# Calculated maximum shift of a host atom, outward shift of the neighbours and defect formation energy across point defects in crystals that contain oxygen

The values of maximum shift of a host atom, outward shift of the neighbours and defect formation energy in the table come from PBEsol calculations in VASP 6.6.1 on 10 point defects in crystals that contain oxygen.

| crystal | crystal structure | defect | max. shift of a host atom (Å) | mean outward shift of neighbours (Å) | defect formation energy (eV) |
|---|---|---|---|---|---|
| La4Y2O9 | C2/m | Y vacancy, cell of 29 atoms | 0.8 | 0.357 | 12.36 |
| AlIn3O6 | R3 | In vacancy (site 2 of 3), cell of 39 atoms | 0.4 | 0.169 | 8.26 |
| Ti3WO8 | Cmmm | O vacancy (site 2 of 3), cell of 23 atoms | 0.3 | 0.341 | 5.55 |
| Mg6ZnCdO8 | P4/mmm | Mg vacancy (site 1 of 3), cell of 31 atoms | 0.2 | 0.142 | 6.68 |
| MgTa2O6 | P4_2/mnm | O vacancy (site 1 of 2), cell of 35 atoms | 0.2 | −0.040 | 6.61 |
| MnO2 | rutile | Mn vacancy, cell of 23 atoms | 0.2 | 0.124 | 7.39 |
| InBiO3 | R32 | In-on-Bi antisite, cell of 30 atoms | 0.2 | −0.140 | −1.13 |
| In2CdO4 | Imma | Cd vacancy, cell of 27 atoms | 0.1 | 0.103 | 5.05 |
| LiInO | P4/mmm | In-on-Li antisite, cell of 24 atoms | 0.1 | 0.021 | 1.41 |
| TiIrO4 | Cmmm | Ti-on-Ir antisite, cell of 24 atoms | 0.1 | −0.017 | −6.75 |

The table places the Y vacancy in La4Y2O9 at the top in defect formation energy, with 12.36 eV, and the Ti-on-Ir antisite in TiIrO4 at the bottom, with −6.75 eV. Crystals with a higher defect formation energy mostly have a larger maximum shift of a host atom as well. One exception involves the Mn vacancy in MnO2 and the O vacancy in Ti3WO8. The defect formation energy of the Mn vacancy in MnO2 is higher (7.39 eV against 5.55 eV), but its maximum shift of a host atom is smaller (0.2 Å against 0.3 Å). The study treats neutral defects only and takes the pure elements as the source and sink of exchanged atoms.